Poisson's ratio and elastic constant C11 of crystals that contain titanium

Calculated values (SevenNet-l3i5, SevenNet 0.13.0) of the Poisson's ratio and elastic constant C11 are listed for 13 crystals that contain titanium.

| crystal | structure | Poisson's ratio | C11 (GPa) |
|---|---|---|---|
| HfTiCN | P4/mmm | 0.2444 | 449.44 |
| TiWCN | R3m | 0.3778 | 447.91 |
| TiIr7 | Fm-3m | 0.3352 | 446.18 |
| HfTi2N3 | P-3m1 | 0.2894 | 422.57 |
| HfTi4CrN6 | P3m1 | 0.3312 | 367.93 |
| TiGeO3 | cubic perovskite | 0.3166 | 354.51 |
| Ti3AlO6 | R3 | 0.3602 | 304.35 |
| TiNi3 | Cu3Au type | 0.3518 | 294.61 |
| TiTa3Al2C2 | P3m1 | 0.3125 | 252.65 |
| LaTiAgO4 | I4mm | 0.3746 | 218.25 |
| TiAl2Ni | P3m1 | 0.4066 | 116.10 |
| BaTiSe3 | P3m1 | 0.4065 | 59.83 |
| TiAlSb2 | P-4m2 | 0.4094 | 55.32 |

TiAlSb2 has the highest Poisson's ratio in the table, 0.4094, and HfTiCN the lowest, 0.2444. In most cases, the crystal with the higher Poisson's ratio has the lower elastic constant C11.

TiWCN and TiTa3Al2C2 go against this. TiWCN has the higher Poisson's ratio (0.3778 against 0.3125), yet its elastic constant C11 is higher: 447.91 GPa against 252.65 GPa. TiWCN and LaTiAgO4 have nearly the same Poisson's ratio (0.3778 and 0.3746) but clearly different elastic constants C11: 447.91 GPa and 218.25 GPa. Of the crystals, 3 contain hafnium. Their mean Poisson's ratio is 0.2883, against 0.3651 for the others.